Table of density of states near the Fermi level, lattice parameter c and Fermi velocity for crystals of the WC type

The density of states near the Fermi level, lattice parameter c and Fermi velocity given here for 16 crystals of the WC type come from r2SCAN calculations in VASP 6.6.1. Mean atomic masses follow from the formulas, not from the calculations.

```
crystal  DOS within 0.2 eV of the Fermi level (states/eV per atom)  c (Å)  mean Fermi velocity (×10⁵ m/s)  mean atomic mass (u)
SiC                                                            0.3   2.55                            11.4                 20.05
GeC                                                            0.4   2.76                            10.5                 42.32
SnC                                                            0.4   3.03                             8.1                 65.36
TaS                                                            0.6   3.32                             6.6                106.50
AlNi                                                           0.4   3.79                             6.5                 42.84
MoSb                                                           0.4   3.57                             5.6                108.86
IrRu                                                           0.9   4.34                             5.4                146.64
WSi                                                            0.3   3.49                             5.1                105.96
GaN                                                            0.2   2.66                             5.0                 41.87
NiMo                                                           0.9   4.28                             4.5                 77.32
WB                                                             0.8   3.01                             4.4                 97.33
FeNi                                                           0.7   4.13                             3.7                 57.27
NbCo                                                           1.0   4.25                             3.3                 75.92
YZr                                                            1.3   5.37                             2.8                 90.06
YTe                                                            1.3   4.04                             2.8                108.25
NiPd                                                           1.4   4.15                             2.4                 82.56
```

A larger lattice parameter c tends to go with a higher density of states near the Fermi level. Against this, AlNi has a larger lattice parameter c than WB (3.79 Å against 3.01 Å) but a lower density of states near the Fermi level (0.4 states/eV per atom against 0.8 states/eV per atom).

The lattice parameter c ranges from 2.55 Å for SiC to 5.37 Å for YZr. Series with one element going down a group: SiC 2.55 Å, GeC 2.76 Å, SnC 3.03 Å. The lattice parameter c rises throughout. Mean lattice parameter c: 2.78 Å for the 3 crystals that contain carbon, 3.88 Å for the rest.